Crystals of space group R-3m: mean nearest-neighbour distance and density

The mean nearest-neighbour distance and density given here for 14 crystals of space group R-3m were obtained by calculation, using PET-MAD-S 1.6 as implemented in UPET. Unlike the other columns, the mean atomic mass was not calculated but taken from the formula of each crystal.

<table>
<tr><th>crystal</th><th>mean nearest-neighbour distance (Å)</th><th>density (g/cm³)</th><th>mean atomic mass (u)</th></tr>
<tr><td>Ta2GeC</td><td>2.331</td><td>13.02</td><td>112</td></tr>
<tr><td>MgZnTe2</td><td>2.909</td><td>5.69</td><td>86</td></tr>
<tr><td>AgSbS2</td><td>2.766</td><td>5.72</td><td>73</td></tr>
<tr><td>HfZnN2</td><td>2.208</td><td>10.27</td><td>68</td></tr>
<tr><td>ZrCdN2</td><td>2.288</td><td>7.54</td><td>58</td></tr>
<tr><td>Li4InCuSn2</td><td>2.733</td><td>5.31</td><td>55</td></tr>
<tr><td>YScIn2N4</td><td>2.318</td><td>6.85</td><td>52</td></tr>
<tr><td>Ca2SeS</td><td>2.903</td><td>3.21</td><td>48</td></tr>
<tr><td>Ga3AlN4</td><td>2.078</td><td>6.68</td><td>37</td></tr>
<tr><td>MgSn3C4N8</td><td>1.528</td><td>3.78</td><td>34</td></tr>
<tr><td>Sc2Al2InN5</td><td>2.147</td><td>5.29</td><td>33</td></tr>
<tr><td>Li2Co3SbO8</td><td>1.923</td><td>5.43</td><td>31</td></tr>
<tr><td>ScAlN2</td><td>2.106</td><td>4.26</td><td>25</td></tr>
<tr><td>Li4NCl</td><td>2.072</td><td>1.70</td><td>13</td></tr>
</table>

Of all crystals in the table, MgZnTe2 has the largest mean nearest-neighbour distance (2.909 Å) and MgSn3C4N8 the smallest (1.528 Å). There is a tendency, with some exceptions, for the mean nearest-neighbour distance to be larger in crystals where the mean atomic mass is higher. HfZnN2 and Ca2SeS go against this tendency. The mean atomic mass of HfZnN2 (68 u) is higher than that of Ca2SeS (48 u), yet its mean nearest-neighbour distance (2.208 Å) is smaller than the mean nearest-neighbour distance of Ca2SeS (2.903 Å).